### Results on mean nearest-neighbour distance and band gap for crystals of space group R32

This report covers 16 crystals of space group R32. Their mean nearest-neighbour distance and band gap were obtained from PBE calculations carried out in VASP and are given in the following table. It should be stated that the mean atomic mass follows from the formula alone and is not a calculated quantity.

```
crystal,mean nearest-neighbour distance (Å),mean atomic mass (u),band gap (eV)
Ba3SiGe2Sn3,3.034,104.6,0.0
LiTiC2O6,1.473,17.5,0.0
K3Zn2HgSb3,3.026,90.4,0.0
Ta3Al2W3,2.616,143.5,0.0
Mg5Au,3.036,53.1,0.0
Sc4Se3O3,2.314,46.5,0.6
PbGeO3,2.061,65.6,1.0
BaSc2SnO6,2.070,44.2,1.2
SrY2SnO6,2.114,48.0,1.3
MgAl2SnO6,1.928,29.3,1.5
ZrIn2PbO6,2.104,62.4,1.8
HfAl2PbO6,1.988,53.6,2.4
AlGa3O6,1.934,33.2,3.0
BaHfAl2O6,2.013,46.6,3.1
MgSiO3,1.856,20.1,4.8
NaBe2BO3F2,1.593,15.3,5.6
```

The largest mean nearest-neighbour distance in the table belongs to Mg5Au (3.036 Å), the smallest to LiTiC2O6 (1.473 Å). The table shows a tendency for mean nearest-neighbour distance and mean atomic mass to increase together, though not without exceptions. This does not hold for Sc4Se3O3 and PbGeO3. The mean nearest-neighbour distance is 2.314 Å for Sc4Se3O3 and 2.061 Å for PbGeO3, while the mean atomic mass is 46.5 u and 65.6 u, so the mean atomic mass of Sc4Se3O3 is lower. Although the mean nearest-neighbour distance of Ba3SiGe2Sn3 (3.034 Å) is close to that of Mg5Au (3.036 Å), their mean atomic masses differ markedly, at 104.6 u and 53.1 u. It should be stated that calculations of this kind do not establish whether all of these crystals can be made, and some of them exist only on paper.